The table below lists the density of states near the Fermi level, lattice parameter a and density of 8 crystals of space group P3m1 that contain ruthenium, all calculated with PBEsol in CP2K.

| crystal | DOS within 0.2 eV of the Fermi level (states/eV per atom) | a (Å) | density (g/cm³) |
|---|---|---|---|
| Al6CoNiRu | 0.52 | 4.03 | 4.525 |
| CoNiRuSi6 | 0.38 | 3.82 | 5.293 |
| CoNiRuGe6 | 0.49 | 4.06 | 7.569 |
| Ru2MoCN2 | 0.38 | 3.17 | 9.278 |
| AlCuIrRu | 0.64 | 2.73 | 11.845 |
| TaRuCN | 0.61 | 2.94 | 12.125 |
| CuAgIrRu | 0.74 | 2.71 | 13.685 |
| CuPtIrRu | 0.99 | 2.70 | 16.691 |

Crystals with a higher density mostly show a smaller lattice parameter a, although not every pair need follow this. One exception is given by CoNiRuGe6 and Al6CoNiRu: the density is higher for CoNiRuGe6 (7.569 g/cm³) than for Al6CoNiRu (4.525 g/cm³), while the lattice parameter a is larger for CoNiRuGe6 (4.06 Å) than for Al6CoNiRu (4.03 Å). Splitting the table, we find a mean lattice parameter a of 3.97 Å for the 3 crystals that contain nickel and of 2.85 Å for all others.